# Effective electron mass and effective hole mass of crystals of space group P31m

For 8 crystals of space group P31m, the effective electron mass and effective hole mass were computed at the PBE level in GPAW 26.7.0 and are listed here. Before these calculations, all structures had already been relaxed with PBEsol.

| crystal | electron mass (mₑ) | hole mass (mₑ) |
|---|---|---|
| Mg3Zn6Cd3Se11S | 0.1 | 0.358 |
| Si2SnC | 0.3 | 0.259 |
| Mg3ZnCd2Se3S3 | 0.2 | 0.361 |
| Mg3Zn2CdSe3S3 | 0.2 | 0.357 |
| Ga6AsN5 | 0.1 | 0.341 |
| Al2In3BSb3P3 | 0.1 | 0.171 |
| Pb3SeS2 | 0.3 | 0.240 |
| Cd3SeS2 | 0.1 | 0.284 |

The effective hole mass did not follow the effective electron mass in any clear way here. At the top of the range for effective hole mass was Mg3ZnCd2Se3S3 with 0.361 mₑ. At the bottom was Al2In3BSb3P3 with 0.171 mₑ.